Calculated formation energy, bulk modulus and Young's modulus are given here for 12 crystals that contain aluminium. The method is PET-OMat-S, and the program is UPET 0.3.1.

```
crystal        structure  formation energy (eV/atom)  bulk modulus (GPa)  Young's modulus (GPa)
Al4CoNi2Ir          Pmmm                      -0.702               174.5                    198
Ti4Al7Rh            Pmmm                      -0.490               115.3                    162
AlGa2In9N12         P31m                      -0.120               127.7                    158
TiAl3Ni3Mo           R3m                      -0.344               151.1                    131
AlGa3SbAs3          Pmm2                      -0.303                56.2                     89
Al5In3Sb4P2N2         Cm                      -0.156                61.5                     60
AlGaIn4Sb4As2         Cm                      -0.154                43.1                     58
AlGa2In2Sb5          R3m                      -0.111                41.5                     56
AlIn3Bi2As2           Cm                      -0.097                39.9                     54
V3Al3As8              R3                       0.017                49.2                     34
Al3In5Te8             C2                      -0.301                19.7                     31
Al5GaIn2            Fmmm                       0.121                48.4                     27
```

Of the crystals in the table, Al5GaIn2 has the highest formation energy, at 0.121 eV/atom. The lowest formation energy belongs to Al4CoNi2Ir, at -0.702 eV/atom. Where the Young's modulus is higher, the formation energy is usually lower.

One exception is AlGa2In9N12. Its Young's modulus of 158 GPa exceeds the 31 GPa of Al3In5Te8. Its formation energy, -0.120 eV/atom, is nevertheless higher than the -0.301 eV/atom of Al3In5Te8. Averaged over the 7 crystals that contain indium, the formation energy is -0.117 eV/atom. Averaged over the others, it is -0.364 eV/atom.